Values of mean nearest-neighbour distance, band gap and net spin moment per atom were computed with PBEsol in VASP for 8 crystals of space group Pmm2 that contain oxygen. They are listed below.

| crystal | mean nearest-neighbour distance (Å) | band gap (eV) | net moment per atom (μB) |
|---|---|---|---|
| LiMn2InO4 | 2.133 | 0.000 | 1.24 |
| KVTeO | 2.285 | 0.000 | 0.59 |
| TaFePb2O6 | 2.067 | 0.000 | 0.38 |
| KTiSeO | 2.239 | 0.000 | 0.25 |
| Zr2HfMoO8 | 2.097 | 0.336 | 0.17 |
| Hf2TiVO8 | 1.962 | 0.000 | 0.08 |
| NbVWMoO10 | 1.772 | 0.000 | 0.04 |
| LaTi2BiO6 | 1.981 | 0.000 | 0.03 |

Of all crystals in the table, KVTeO has the largest mean nearest-neighbour distance, at 2.285 Å. NbVWMoO10 has the smallest, at 1.772 Å. The mean nearest-neighbour distance and the net spin moment per atom tend to increase together: crystals with a larger mean nearest-neighbour distance mostly have a larger net spin moment per atom. KVTeO has a larger mean nearest-neighbour distance than LiMn2InO4 (2.285 Å against 2.133 Å), but its net spin moment per atom is smaller (0.59 μB against 1.24 μB). Calculations of this kind do not show whether all of these crystals can be made. Some of them exist only on paper.